The table below lists the density of states near the Fermi level and work function of 10 films with (100) faces, calculated with r2SCAN in GPAW 26.7.0. All structures were first relaxed with PBE and then used unchanged in the calculations.

| crystal | crystal structure | film | DOS within 0.2 eV of the Fermi level (states/eV per atom) | work function (eV) |
|---|---|---|---|---|
| Cu6Pt(100) | C2/m | 12.9 Å | 0.3 | 4.607 |
| YB4(100) | P4/mbm | 3.5 Å | 0.3 | 3.531 |
| PdPtSi2(100) | Pmn2_1 | 7.1 Å | 0.4 | 4.832 |
| IrSi(100) | Pnma | 8.4 Å | 0.6 | 5.072 |
| Ni2RuSi6(100) | I4/mmm | 5.8 Å | 0.4 | 5.003 |
| NbAl2Ni(100) | I-4m2 | 7.6 Å | 0.8 | 4.059 |
| LaRuSi3(100) | I4mm | 6.4 Å | 0.5 | 3.983 |
| WSiGe(100) | – | 8 Å, Ge at the surface | 0.5 | 4.925 |
| HfCo2Si2(100) | I4/mmm | 9.3 Å | 0.8 | 4.642 |
| W2Mo3(100) | C2/m | 12.9 Å | 0.7 | 4.114 |

In this table, the work function and the density of states near the Fermi level show no clear relationship. IrSi(100) tops the table for work function with 5.072 eV, while YB4(100) comes last with 3.531 eV. A near-identical work function, 4.607 eV for Cu6Pt(100) and 4.642 eV for HfCo2Si2(100), does not bring a similar density of states near the Fermi level. The values are 0.3 states/eV per atom and 0.8 states/eV per atom.